We calculated the formation energy and density of 11 crystals that contain copper with PET-OMat-S in UPET and give the results in the table.

| crystal | structure | formation energy (eV/atom) | density (g/cm³) |
|---|---|---|---|
| LiCuPbN2 | P-4m2 | 0.5400 | 7.58 |
| Be4CuAs3 | P-6m2 | 0.3740 | 4.57 |
| CuRh | Cmmm | 0.1472 | 10.33 |
| CuAuPtRu | Pmm2 | 0.1405 | 15.46 |
| AlCuSn | Ima2 | 0.0123 | 6.39 |
| TaCoCu | Imma | -0.0178 | 12.74 |
| Al2CuAg | P-6m2 | -0.0798 | 6.14 |
| GaCu2BiSe4 | I-4 | -0.3044 | 5.89 |
| LaCu3Pt2 | P6/mmm | -0.5410 | 11.61 |
| LaCu2Pt3 | Cmmm | -0.6586 | 13.32 |
| Rb2CuPbBr6 | Fm-3m | -1.1891 | 4.50 |

Sorted by formation energy, the crystals show no clear pattern in their densities. Of the crystals in the table, CuAuPtRu has the highest density, 15.46 g/cm³, and Rb2CuPbBr6 the lowest, 4.50 g/cm³.

These calculations say nothing about whether each crystal can be made, and some of them exist only on paper.